**Change in volume per atom and distance to the site's neighbours of point defects in crystals that contain carbon**

The table below lists the change in volume per atom and distance to the site's neighbours of 8 point defects in crystals that contain carbon, calculated with PET-OMat-S in UPET.

```
crystal    crystal structure                      defect  change in volume (%)  mean distance to neighbours (Å)
Si3C                   P-4m2  Co-doped, cell of 32 atoms                -3.216                             2.02
Al4C3                   R-3m   N-doped, cell of 28 atoms                -0.995                             2.05
TiMo2SiC4               P3m1                    8.33% Ta                 0.533                             2.08
Ti3WC4                  R-3m                     16.7% V                -1.308                             2.12
Nb2SnC              P6_3/mmc                       25% N                -0.215                             2.20
Ge7C                   P-3m1                     16.7% B                 0.047                             2.27
SiC                   P6_3mc                      25% As                19.108                             2.37
Hf2SiC                Pmn2_1  Sb-doped, cell of 32 atoms                 2.073                             2.99
```

There was a general trend in the table for the change in volume per atom to be larger when the distance to the site's neighbours was larger. The trend did not hold for Nb2SnC with 25% N and TiMo2SiC4 with 8.33% Ta: Nb2SnC with 25% N had the larger distance to the site's neighbours (2.20 Å, against 2.08 Å for TiMo2SiC4 with 8.33% Ta), but its change in volume per atom, -0.215 %, was smaller than that of TiMo2SiC4 with 8.33% Ta, 0.533 %. Sb-doped Hf2SiC came out with the largest distance to the site's neighbours, 2.99 Å, while Co-doped Si3C had the smallest distance to the site's neighbours, 2.02 Å.